# Survey of crystals of three elements: maximum atomic spin moments

This table gives calculated maximum atomic spin moments for 18 crystals of three elements. The method is PBE+U, and the program is VASP. The structures used here come from an earlier relaxation with PBE. The column of mean atomic masses is derived from the formulas rather than computed.

```
crystal,structure,max. spin moment of an atom (μB),mean atomic mass (u)
GdPd2P2,I4/mmm,6.887,86
YMn2O4,R-3m,4.584,38
MnCdTe2,Pmn2_1,4.557,106
LiFeF4,I4_1/amd,4.486,23
YFeO3,R-3c,4.285,39
CdFeO2,I4_122,3.752,50
KFeTe2,C2/c,3.503,88
YMn2O4,I4_1/a,3.444,38
CrAgSe2,R3m,3.396,79
LiCoF4,I4_1/amd,3.207,24
VMnO4,Pmn2_1,3.166,28
NaCrO2,C2/m,2.887,27
MgCoO2,Pmn2_1,2.720,29
TiVO3,R3c,2.427,29
Rb2NiO2,I4/mmm,1.522,52
VAuO2,R-3m,1.102,70
Ti3VO8,Cm,1.036,27
GaCuO2,P3m1,0.087,41
```

The maximum atomic spin moment does not follow the mean atomic mass in any clear way within this set. The maximum atomic spin moment ranges from 0.087 μB for GaCuO2 to 6.887 μB for GdPd2P2. The 12 crystals that contain oxygen have a mean maximum atomic spin moment of 2.584 μB, the others one of 4.339 μB.